The table lists the outward shift of the neighbours and maximum shift of a host atom of 10 nitrogen vacancies. All values were calculated with r2SCAN in the unnamed code.

| crystal | crystal structure | defect | mean outward shift of neighbours (Å) | max. shift of a host atom (Å) |
|---|---|---|---|---|
| MgHf2IN3 | P4/mmm | N vacancy (6-fold site), cell of 27 atoms | 0.08 | 0.237 |
| WMoN2 | P3m1 | N vacancy (next to 1 Mo and 3 W), cell of 35 atoms | -0.11 | 0.179 |
| Hf5TaCN5 | P3m1 | N vacancy (site 1 of 5), cell of 35 atoms | -0.07 | 0.141 |
| Zr4CN3 | P4/mmm | N vacancy (site 2 of 2), +2.4% biaxial strain in the (001) plane, cell of 31 atoms | 0.09 | 0.097 |
| MgHf3N4 | Pm-3m | N vacancy (next to 4 Hf and 2 Mg), cell of 31 atoms | 0.06 | 0.091 |
| Hf4N3 | I4/mmm | N vacancy (site 1 of 2), cell of 34 atoms | 0.04 | 0.077 |
| VMoN2 | P6_3/mmc | N vacancy, cell of 31 atoms | 0.03 | 0.072 |
| Nb4WCN4 | P3m1 | N vacancy (site 3 of 4), cell of 39 atoms | 0.00 | 0.055 |
| GaN | zinc blende | N vacancy, cell of 31 atoms | -0.05 | 0.046 |
| Ta2NbN3 | R32 | N vacancy, cell of 23 atoms | 0.01 | 0.023 |

Knowing the outward shift of the neighbours of a crystal here says little about its maximum shift of a host atom. The maximum shift of a host atom of the N vacancy in MgHf2IN3 is 0.237 Å, the largest in the table. The maximum shift of a host atom of the N vacancy in Ta2NbN3 is 0.023 Å, the smallest.